For 14 crystals of space group Pmn2_1, the density, density of states near the Fermi level and mean nearest-neighbour distance were calculated with r2SCAN. The program used was the unnamed code. The table below shows the results. Unlike the other columns, the mean atomic mass is fixed by the formula and needs no calculation.

| crystal | density (g/cm³) | mean atomic mass (u) | DOS within 0.2 eV of the Fermi level (states/eV per atom) | mean nearest-neighbour distance (Å) |
|---|---|---|---|---|
| WMoC | 13.0 | 97.27 | 0.52 | 2.1050 |
| CoAgSn2 | 8.6 | 101.06 | 0.51 | 2.6209 |
| CoAgGe2 | 7.9 | 78.02 | 0.46 | 2.4190 |
| NiAg2Sn | 9.9 | 98.29 | 0.43 | 2.7590 |
| NiRuSiSn | 8.2 | 76.64 | 0.40 | 2.3944 |
| ZrTiSn2 | 7.2 | 94.13 | 0.37 | 2.8211 |
| CoAgSi2 | 6.2 | 55.74 | 0.37 | 2.3282 |
| AuSnSb | 9.4 | 145.81 | 0.37 | 2.7369 |
| TiPtSiGe | 8.9 | 85.92 | 0.36 | 2.5259 |
| CoAuSi2 | 9.3 | 78.02 | 0.32 | 2.3341 |
| CoNiGe2 | 8.4 | 65.72 | 0.30 | 2.3172 |
| CoNiSi2 | 6.2 | 43.45 | 0.30 | 2.2579 |
| GaNiPdAs | 8.6 | 77.44 | 0.30 | 2.3993 |
| ZrNiSi2 | 6.0 | 51.52 | 0.28 | 2.4464 |

- The highest density of states near the Fermi level in the table belongs to WMoC (0.52 states/eV per atom), and the lowest to ZrNiSi2 (0.28 states/eV per atom).
- Crystals with a higher mean atomic mass mostly have a higher density of states near the Fermi level as well. This is a tendency, not a strict rule.
- AuSnSb and CoAgGe2 do not follow this tendency. AuSnSb has the higher mean atomic mass (145.81 u against 78.02 u), but its density of states near the Fermi level is lower (0.37 states/eV per atom against 0.46 states/eV per atom).
- For CoAgGe2 and GaNiPdAs, the mean atomic mass is 78.02 u and 77.44 u, respectively, which is nearly the same. The density of states near the Fermi level is 0.46 states/eV per atom and 0.30 states/eV per atom, which is clearly different.